Using MACE with MACE-MPA-0, we calculated the outward shift of the neighbours and maximum shift of a host atom of 13 point defects in crystals that contain tellurium. The table summarises these values.

```
crystal     crystal structure                                                      defect  mean outward shift of neighbours (Å)  max. shift of a host atom (Å)
Cd2HgTe3                I-4m2                                Cd vacancy, cell of 29 atoms                                  -0.2                          0.189
LiGaTe2                   R3m        Te vacancy (next to 1 Ga and 3 Li), cell of 27 atoms                                  -0.1                          0.529
GeSnTeSe                  R3m                         Te-on-Se antisite, cell of 28 atoms                                   0.1                          0.164
ZrHfTeS3                    –                   S-on-Te antisite, sheet, cell of 36 atoms                                   0.0                          0.084
Zn4Te3Se                  R3m                  Zn vacancy (site 1 of 4), cell of 31 atoms                                  -0.2                          0.200
Mg3Zn5Te8                Pmm2                  Mg vacancy (site 2 of 2), cell of 31 atoms                                  -0.2                          0.209
LaBiTeO2                 I4mm                         Bi-on-La antisite, cell of 25 atoms                                   0.0                          0.050
MgZnCdTe3                P3m1                                Cd vacancy, cell of 23 atoms                                  -0.2                          0.270
AgBiTeSe                  R3m                                Te vacancy, cell of 27 atoms                                  -0.6                          1.492
ZnTe                 wurtzite                                Zn vacancy, cell of 35 atoms                                  -0.1                          0.149
ZnCd4Te3S2                R3m  S-on-Te antisite (next to 3 Cd and 1 Zn), cell of 30 atoms                                  -0.2                          0.256
GeTe                rock salt                                Ge vacancy, cell of 31 atoms                                   0.0                          0.028
CaTe                rock salt                                Te vacancy, cell of 31 atoms                                   0.1                          0.077
```

Crystals with a larger maximum shift of a host atom mostly have a smaller outward shift of the neighbours, although this is a tendency rather than a strict rule. Compare the Te vacancy in LiGaTe2 with the Cd vacancy in Cd2HgTe3. Although the maximum shift of a host atom of the Te vacancy in LiGaTe2 (0.529 Å) is larger than that of the Cd vacancy in Cd2HgTe3 (0.189 Å), the outward shift of the neighbours of the Te vacancy in LiGaTe2 (-0.1 Å) is larger than that of the Cd vacancy in Cd2HgTe3 (-0.2 Å). The mean maximum shift of a host atom is 0.619 Å among the 3 crystals that contain selenium and 0.184 Å among the rest.